Calculations with r2SCAN+D3(BJ) in VASP 6.6.1 were carried out for 10 sheets that contain titanium. The table gives the resulting layer spacing, mean nearest-neighbour distance and energy above the bulk.

```
crystal           form  layer spacing (Å)  mean nearest-neighbour distance (Å)  energy above the bulk (J/m²)
TiS2          5 layers              6.013                               2.4350                         0.420
TiPtTe2Se2    3 layers              6.221                               2.5429                         0.435
ZrTi2Sn2Se10  2 layers              6.183                               2.6091                         0.346
Zr2TiSe6      2 layers              6.144                               2.6169                         0.380
TiTaSnS6      2 layers              5.785                               2.4301                         0.369
Ti2PTe2       2 layers              9.652                               2.5921                         0.443
TiSeS         2 layers              5.928                               2.4583                         0.432
Hf2TiSe3S3    2 layers              6.026                               2.5239                         0.366
TiSn2Se6      2 layers              6.183                               2.6324                         0.319
ZrTiP2Cl2     2 layers              6.021                               2.4811                         0.354
```

A larger layer spacing generally goes together with a larger mean nearest-neighbour distance in this table. Comparing TiPtTe2Se2 with Zr2TiSe6 gives a counterexample. The layer spacing is larger for TiPtTe2Se2 (6.221 Å against 6.144 Å), while the mean nearest-neighbour distance is smaller (2.5429 Å against 2.6169 Å). TiSn2Se6 shows the largest mean nearest-neighbour distance, 2.6324 Å, whereas TiTaSnS6 shows the smallest, 2.4301 Å.